For 8 crystals of three elements, the maximum zone-centre phonon frequency without LO shift, mean nearest-neighbour distance and minimum optical phonon frequency were calculated with r2SCAN. The calculations were done in the unnamed plane-wave code. The table shows the results. The mean atomic mass follows from the formula alone. No calculation was needed for it.

<table>
<tr><th>crystal</th><th>structure</th><th>max. phonon at Γ, no LO shift (cm⁻¹)</th><th>mean atomic mass (u)</th><th>mean nearest-neighbour distance (Å)</th><th>min. optical phonon at Γ (cm⁻¹)</th></tr>
<tr><td>GaAl3N4</td><td>R3m</td><td>842.3</td><td>25.8</td><td>1.90</td><td>132</td></tr>
<tr><td>AlAuS2</td><td>P6_3/mmc</td><td>504.6</td><td>72.0</td><td>2.33</td><td>35</td></tr>
<tr><td>NbPS4</td><td>I-4</td><td>441.7</td><td>42.0</td><td>2.16</td><td>111</td></tr>
<tr><td>AlIn3P4</td><td>P3m1</td><td>431.0</td><td>61.9</td><td>2.48</td><td>48</td></tr>
<tr><td>GePbAs2</td><td>I-42d</td><td>267.6</td><td>107.4</td><td>2.58</td><td>38</td></tr>
<tr><td>MgHgTe2</td><td>P3m1</td><td>241.1</td><td>120.0</td><td>2.82</td><td>28</td></tr>
<tr><td>Na3Ag2Cl5</td><td>Immm</td><td>221.3</td><td>46.2</td><td>2.78</td><td>40</td></tr>
<tr><td>Ga3InSb4</td><td>P3m1</td><td>216.8</td><td>101.4</td><td>2.68</td><td>30</td></tr>
</table>

MgHgTe2 has a mean nearest-neighbour distance of 2.82 Å. This is the largest mean nearest-neighbour distance in the table. GaAl3N4 has the smallest mean nearest-neighbour distance, at 1.90 Å. The mean nearest-neighbour distance and the maximum zone-centre phonon frequency without LO shift seem to move in opposite directions. There may be exceptions to this. Comparing MgHgTe2 and Ga3InSb4 shows an exception. The mean nearest-neighbour distance is larger for MgHgTe2 (2.82 Å) than for Ga3InSb4 (2.68 Å). The maximum zone-centre phonon frequency without LO shift, however, is higher for MgHgTe2 (241.1 cm⁻¹) than for Ga3InSb4 (216.8 cm⁻¹).